The table lists surface energy relative to the bulk and H2 and band gap for 6 films with (001) faces, all calculated with PBEsol in VASP.

<table>
<tr><th>crystal</th><th>crystal structure</th><th>film</th><th>surface energy against bulk and H2 (J/m²)</th><th>band gap (eV)</th></tr>
<tr><td>SiGeSn(001)</td><td>C2/m</td><td>5.3 Å, H-capped</td><td>0.530</td><td>1.23</td></tr>
<tr><td>Ge(001)</td><td>diamond</td><td>10.0 Å, H-capped</td><td>0.547</td><td>1.05</td></tr>
<tr><td>Si(001)</td><td>Cmcm</td><td>12.7 Å, H-capped</td><td>0.099</td><td>0.46</td></tr>
<tr><td>GeSn(001)</td><td>Pmma</td><td>18.5 Å, H-capped</td><td>0.781</td><td>0.00</td></tr>
<tr><td>Ge3Sn(001)</td><td>C2/m</td><td>21.5 Å, H-capped</td><td>0.588</td><td>0.00</td></tr>
<tr><td>Si3Sn(001)</td><td>Pmma</td><td>11.4 Å, H-capped</td><td>0.694</td><td>0.00</td></tr>
</table>

The band gap broadly runs against the surface energy relative to the bulk and H2: a higher surface energy relative to the bulk and H2 usually comes with a smaller band gap. SiGeSn(001) goes against this: its surface energy relative to the bulk and H2 is higher than that of Si(001) (0.530 J/m² against 0.099 J/m²), yet its band gap of 1.23 eV is larger than the 0.46 eV of Si(001).

Averaged over the 3 crystals that contain silicon, the surface energy relative to the bulk and H2 is 0.441 J/m². The remaining crystals average 0.639 J/m². GeSn(001) has the highest surface energy relative to the bulk and H2, at 0.781 J/m². Si(001) has the lowest, at 0.099 J/m².